Notes on crystals of space group R3m: volume per atom and density

This table gives the volume per atom and density of 14 crystals of space group R3m. The values are results of calculations with LDA in VASP. The mean atomic mass is not a result of the calculations. It follows directly from the formula. The results say nothing about whether every crystal here can be made. Several may exist only on paper.

```
crystal	volume per atom (Å³)	density (g/cm³)	mean atomic mass (u)
Si3GeO8	17.7	2.2	23.74
HfSi2N4	9.9	7.0	41.53
PbTiO3	11.9	8.4	60.61
NiPdSeO	13.4	8.0	65.02
MnCd4S5	23.3	4.7	66.49
GaBSbAs	19.0	6.1	69.30
Zn2AsBr	23.6	5.0	71.40
BiSb3S6	23.3	5.5	76.66
AlIn3Sb3N	26.4	5.9	93.84
GaTe	28.7	5.7	98.66
Zn2Cd2Te3Se	28.7	5.9	102.17
Sb3As	27.0	6.8	110.05
WSe2	19.6	9.6	113.93
Bi2Sb2Te2Se3S	27.6	7.1	118.57
```

A trend is visible. Crystals with a higher mean atomic mass mostly show a larger volume per atom. WSe2 is an exception. Its mean atomic mass is higher than that of AlIn3Sb3N (113.93 u against 93.84 u). Yet its volume per atom, 19.6 Å³, is smaller than that of AlIn3Sb3N, 26.4 Å³.